### Crystals that contain oxygen: band gaps

For 7 crystals that contain oxygen, the band gaps were calculated with PBEsol, using GPAW. The values are given in the table below. All calculations were performed on structures previously relaxed with PBE. The mean atomic mass in the table is not a result of the calculations but follows from the formula. With PBEsol, calculated band gaps usually fall below the measured values.

| crystal | structure | band gap (eV) | mean atomic mass (u) |
|---|---|---|---|
| MgO | Pm-3n | 2.82 | 20.2 |
| CdAl2O4 | Pnma | 2.29 | 32.9 |
| Mg2SnO4 | Pbam | 2.66 | 33.0 |
| Zn4S3O | P-43m | 0.93 | 46.7 |
| Ba3ZrTi2O9 | Cmmm | 1.97 | 49.5 |
| ZnCdO2 | P3m1 | 0.00 | 52.4 |
| TaWO4 | Cmmm | 0.00 | 71.5 |

As a rule, the crystals with the larger band gap are those with the lower mean atomic mass. An exception is found in Mg2SnO4 and CdAl2O4: Mg2SnO4 has the larger band gap of the two (2.66 eV against 2.29 eV), yet its mean atomic mass is higher than that of CdAl2O4 (33.0 u against 32.9 u).